**Effective electron mass and band gap of crystals that contain zirconium**

We calculated the effective electron mass and band gap of 6 crystals that contain zirconium with PBEsol, using VASP. The results are summarized in the table.

| crystal | structure | electron mass (mₑ) | band gap (eV) |
|---|---|---|---|
| Zr4HfO10 | R-3m | 0.8 | 3.358 |
| ZrSnPb2O6 | Pm | 0.4 | 2.456 |
| ZrHf2Ge3N8 | P1 | 1.3 | 2.206 |
| Zr2GeSnO8 | Amm2 | 0.3 | 1.604 |
| Ba4ZrHf3S12 | P-1 | 0.3 | 1.046 |
| Mg3Zr2O7 | I4/mmm | 0.3 | 0.770 |

The band gap is largest for Zr4HfO10 and smallest for Mg3Zr2O7, with values of 3.358 eV and 0.770 eV. As a rule, the effective electron mass is larger where the band gap is larger, though the trend is not strict. The trend does not hold for Zr4HfO10 and ZrHf2Ge3N8. Although Zr4HfO10 has a larger band gap (3.358 eV versus 2.206 eV), its effective electron mass is smaller, at 0.8 mₑ compared with 1.3 mₑ.

As is common for PBEsol, the calculated band gaps are likely smaller than measured ones.